Listed here are 13 crystals of space group C2/m that contain oxygen together with their volume per atom, longitudinal speed of sound and shear modulus. The values were computed with MACE-MPA-0 in MACE.

```
crystal      volume per atom (Å³)  longitudinal speed of sound (km/s)  shear modulus (GPa)
SiGeSn2O8                    10.6                               7.705               115.20
HfTi2RuO8                    11.3                               7.151                83.09
Ti2TaNbO8                    11.5                               7.080                78.53
Sc3Ga4InO12                  11.5                               7.195                76.31
ScInSi2O7                    12.2                               7.660                65.50
Ba2TiRuO6                    13.8                               5.960                63.22
LaMg2TaO6                    13.9                               5.806                46.17
ZnAg2SnO4                    14.2                               4.727                34.26
Cd2SeSO8                     14.6                               4.292                22.61
Ba2RuPbO6                    15.3                               4.637                46.67
Hf2In2O7                     15.6                               4.528                27.74
Ba2TaBiO6                    16.3                               4.863                40.35
Ba2LaNbO6                    16.7                               5.425                43.29
```

A higher shear modulus mostly goes together with a smaller volume per atom in this table. Compared with Cd2SeSO8, Ba2LaNbO6 has a higher shear modulus, 43.29 GPa against 22.61 GPa. Its volume per atom, however, is larger: 16.7 Å³ against 14.6 Å³. A mean volume per atom of 15.5 Å³ is found for the 4 crystals that contain barium, and one of 12.8 Å³ for the others. Not all of these crystals are known to be obtainable. Such calculations cannot decide this, and some exist only in calculation.